# Crystals that contain antimony: transverse speed of sound, shear modulus, Poisson's ratio and mean nearest-neighbour distance

SevenNet calculations with SevenNet-0 gave the transverse speed of sound, shear modulus, Poisson's ratio and mean nearest-neighbour distance of the 9 crystals that contain antimony set out in the table.

```
crystal,transverse speed of sound (km/s),shear modulus (GPa),Poisson's ratio,mean nearest-neighbour distance (Å)
Al6Ga2SbP7 (Cm),3.21,31.6,0.322,2.39
Sn4BiSb3O14 (R-3m),3.05,65.2,0.319,2.15
Al3SbAs2 (Cm),2.57,25.3,0.316,2.51
Al3In3SbAs4P (Cm),2.22,22.3,0.320,2.50
SrZrNi2Sb2 (R3m),1.98,25.0,0.327,2.67
In4SbAsP2 (P-42m),1.79,16.1,0.338,2.65
GaIn4Sb2As3 (Cm),1.69,15.3,0.337,2.66
GaInSb2 (Ima2),1.56,13.0,0.341,2.75
CuSbTe2 (P-4m2),0.85,4.0,0.454,2.69
```

Where the shear modulus is higher, the transverse speed of sound is mostly higher as well, though not in every case. It does not hold for Sn4BiSb3O14 against Al6Ga2SbP7: shear modulus 65.2 GPa against 31.6 GPa, but transverse speed of sound 3.05 km/s against 3.21 km/s, so the transverse speed of sound of Sn4BiSb3O14 is lower. Taking only the 3 crystals that contain aluminium gives a mean transverse speed of sound of 2.67 km/s. The rest of the table gives 1.82 km/s.